For each of 13 crystals that contain nitrogen, the table gives the mean nearest-neighbour distance, density and formation energy as calculated with MACE-MPA-0+D3(BJ) in MACE.

| crystal | mean nearest-neighbour distance (Å) | density (g/cm³) | formation energy (eV/atom) |
|---|---|---|---|
| Zr2N2O (Cm) | 2.140 | 6.127 | −2.17 |
| ScN (P6_3/mmc) | 2.135 | 3.745 | −1.99 |
| ScAl2CNO (R-3m) | 1.958 | 3.539 | −1.76 |
| Sc4InN5 (C2/m) | 2.214 | 5.304 | −1.67 |
| ScAlN2 (I4_1/amd) | 2.028 | 4.238 | −1.65 |
| MgTiN2 (Pnma) | 1.969 | 3.720 | −1.46 |
| Si3N4 (P6_3/m) | 1.733 | 3.197 | −1.29 |
| Si3N4 (P31c) | 1.729 | 3.182 | −1.28 |
| Al2GaN3 (P6_3mc) | 1.902 | 4.254 | −1.24 |
| Si3N4 (Fd-3m) | 1.810 | 3.981 | −1.20 |
| ZnAl2SiN4 (Pm) | 1.812 | 4.021 | −1.18 |
| Ge3N4 (P6_3/m) | 1.839 | 5.212 | −0.21 |
| InB3PN3 (Pmm2) | 1.577 | 3.650 | −0.13 |

The mean nearest-neighbour distance and the formation energy broadly run in opposite directions: crystals with a larger mean nearest-neighbour distance generally have a lower formation energy. Compare Ge3N4 with Si3N4 (P31c): the mean nearest-neighbour distance is 1.839 Å against 1.729 Å, so larger for Ge3N4, while the formation energy of Ge3N4 is higher, −0.21 eV/atom against −1.28 eV/atom. Values of formation energy range from −2.17 eV/atom for Zr2N2O to −0.13 eV/atom for InB3PN3. Splitting the table, the 4 crystals that contain scandium give a mean formation energy of −1.77 eV/atom, and the rest give −1.13 eV/atom.

Some of these crystals exist only on paper, and calculations like these do not show which of them can be made.